### Longitudinal speed of sound, shear modulus and density of crystals that contain nitrogen

For 14 crystals that contain nitrogen, the table gives the longitudinal speed of sound, shear modulus and density as calculated with PET-OMAD-S in UPET.

```
crystal	structure	longitudinal speed of sound (km/s)	shear modulus (GPa)	density (g/cm³)
B4PN3	P-43m	13.5	238.98	3.299
Al5GaN6	C2/m	10.5	197.35	4.709
YSc3Al3N7	R3m	9.4	147.44	4.617
Y2Sc2AlN5	I4/mmm	8.5	136.73	5.006
TaNbN2	P2/m	6.3	128.06	11.937
Al6GaBN8	P-42m	10.0	123.77	3.699
Ta4Nb2N3	C2/m	5.6	117.76	13.366
YAlIn2N4	P2/m	6.4	93.54	6.920
Sc2GaInN4	R-3m	7.1	88.26	6.203
ZrTi2Mo2N5	C2/m	7.2	79.50	7.383
Si2Ge3SnN8	Pm	7.4	75.74	4.906
ScAl2InN4	P3m1	7.5	64.68	4.445
AlIn3N4	Pm	6.0	62.84	6.284
Al3As2N	Cmc2_1	6.5	47.94	3.854
```

A higher longitudinal speed of sound mostly goes with a lower density in this table. Y2Sc2AlN5 goes against this tendency. Its longitudinal speed of sound is higher than that of Al3As2N (8.5 km/s against 6.5 km/s), yet its density, 5.006 g/cm³, is higher than the 3.854 g/cm³ of Al3As2N. Ta4Nb2N3 has the highest density in the table, 13.366 g/cm³, and B4PN3 the lowest, 3.299 g/cm³.